Data for crystals of space group R-3 that contain oxygen: minimum direct gaps

Values of minimum direct gaps are given for 7 crystals of space group R-3 that contain oxygen. They were obtained from PBE calculations run in VASP. Structures: relaxed with PBEsol prior to these calculations. The column of mean atomic mass is obtained directly from the composition.

\begin{tabular}{lrr}
\hline
crystal & mean atomic mass (u) & minimum direct gap (eV) \\
\hline
CdSnO3 & 55.82 & 1.3 \\
AgNbO3 & 49.75 & 2.3 \\
La2ScAlO6 & 44.58 & 4.4 \\
KNbO3 & 36.00 & 4.1 \\
NaNbO3 & 32.78 & 4.2 \\
LiNbO3 & 29.57 & 4.0 \\
Li8HfO6 & 22.00 & 5.8 \\
\hline
\end{tabular}

The minimum direct gap ranges from 1.3 eV for CdSnO3 to 5.8 eV for Li8HfO6. The table shows a broad inverse relation between mean atomic mass and minimum direct gap: a higher mean atomic mass usually accompanies a smaller minimum direct gap. The trend does not hold for La2ScAlO6 relative to LiNbO3: mean atomic mass 44.58 u against 29.57 u, minimum direct gap 4.4 eV against 4.0 eV. The crystal with the higher mean atomic mass thus has the larger minimum direct gap.